The table below lists the electron affinity and band gap of 10 sheets that contain oxygen, all calculated with r2SCAN in VASP 6.6.1. We took structures that had already been relaxed with PBE+D3(BJ).

```
crystal           form  electron affinity (eV)  band gap (eV)
AlClO         3 layers                   1.564          6.679
ZrP2H2O6      2 layers                   1.989          4.887
CdMoTeO6  single layer                   4.845          3.547
PbO           2 layers                   2.139          2.771
TeO2          2 layers                   3.466          2.662
TaVO5     single layer                   6.816          2.196
PtO2          5 layers                   5.671          1.640
SnO           2 layers                   3.480          1.220
WMoO4         2 layers                   5.641          1.054
VClO          2 layers                   5.432          0.145
```

There is a general tendency for the electron affinity to be smaller where the band gap is larger. A counterexample is TaVO5, whose band gap (2.196 eV) is larger than that of VClO (0.145 eV) but whose electron affinity (6.816 eV) is larger than the value for VClO (5.432 eV).